Here are the change in volume per atom and distance to the site's neighbours I calculated for 14 point defects in crystals that contain oxygen, using PET-OMat-S as implemented in UPET.

```
crystal    crystal structure                      defect  change in volume (%)  mean distance to neighbours (Å)
SrO                rock salt   K-doped, cell of 32 atoms                   1.2                            2.725
BaNiO2                  Cmcm                      25% Al                  -0.5                            1.856
NiO                rock salt                     3.7% Au                   1.6                            2.272
YAlO3                   Pnma                     8.33% P                   9.0                            2.303
Ta2O5                   Pmmn                    12.5% Sn                   1.0                            2.075
NiCO3                   R-3c  Zn-doped, cell of 40 atoms                   0.6                            2.131
Zn3CdO4                   Cm  In-doped, cell of 32 atoms                   2.1                            2.116
TiO2                    I4/m  Hf-doped, cell of 36 atoms                   1.8                            1.996
MnGeO3                   R-3   B-doped, cell of 40 atoms                  -0.9                            2.184
Li2PdO2                 Immm                     4.17% N                   0.3                            2.044
ZrO2                  Pca2_1                      25% Nb                  -1.3                            2.145
ZnSiO3                   R32                    12.5% Ga                   2.1                            2.017
LuYSi2O7                  C2                     14.3% N                   1.3                            1.707
AlInCu2O4              P-3m1  Si-doped, cell of 32 atoms                  -0.7                            1.890
```

Between the change in volume per atom and the distance to the site's neighbours I can see no clear relation in this table. The distance to the site's neighbours ranges from 1.707 Å for LuYSi2O7 with 14.3% N up to 2.725 Å for K-doped SrO.